The table lists ionisation energy, electron affinity and minimum direct gap for 13 films that contain silicon, calculated with LAK in VASP. Geometry relaxation was done separately, with PBEsol.

| crystal | crystal structure | film | ionisation energy (eV) | electron affinity (eV) | minimum direct gap (eV) |
|---|---|---|---|---|---|
| Si3Sn(11-20) | P3m1 | 6.0 Å, H-capped | 5.3 | 2.8 | 2.830 |
| SiSn(110) | zinc blende | 6.4 Å, H-capped | 4.9 | 2.9 | 1.977 |
| SiGe(110) | zinc blende | 9.8 Å, H-capped | 4.8 | 3.1 | 1.672 |
| SiGeO4(001) | P2_1/c | 7.0 Å | 7.6 | 3.8 | 3.786 |
| Si2SeO3(0001) | – | 7 Å, Se at the surface | 6.8 | 3.9 | 2.923 |
| Si3GeO8(010) | Immm | 9.0 Å | 8.2 | 4.2 | 3.945 |
| SiO2(0001) | P3_121 | 9.1 Å | 8.8 | 4.5 | 4.285 |
| Be3Si3SbP5(11-20) | – | 11 Å, Sb at the surface | 5.1 | 4.5 | 1.086 |
| Si2GeN4(010) | P2_1/m | 7.4 Å | 6.1 | 4.6 | 1.495 |
| Si4AsN3O2(110) | – | 9 Å, As at the surface | 5.7 | 4.6 | 1.778 |
| BeSiP2(11-20) | – | 11 Å, P at the surface | 5.6 | 5.0 | 1.262 |
| SnSiO4(010) | Cmmm | 12.9 Å | 7.6 | 5.4 | 2.309 |
| TiSiO4(100) | Cmmm | 12.5 Å | 8.0 | 6.2 | 1.804 |

The minimum direct gap ranges from 1.086 eV for Be3Si3SbP5(11-20) to 4.285 eV for SiO2(0001). The minimum direct gap and the ionisation energy tend to increase together across the table. Compare SiSn(110) with Si2GeN4(010): minimum direct gap 1.977 eV and 1.495 eV, ionisation energy 4.9 eV and 6.1 eV. Here the larger minimum direct gap comes with the lower ionisation energy. Averaged over the 7 crystals that contain oxygen, the minimum direct gap is 2.976 eV. The remaining entries average 1.720 eV.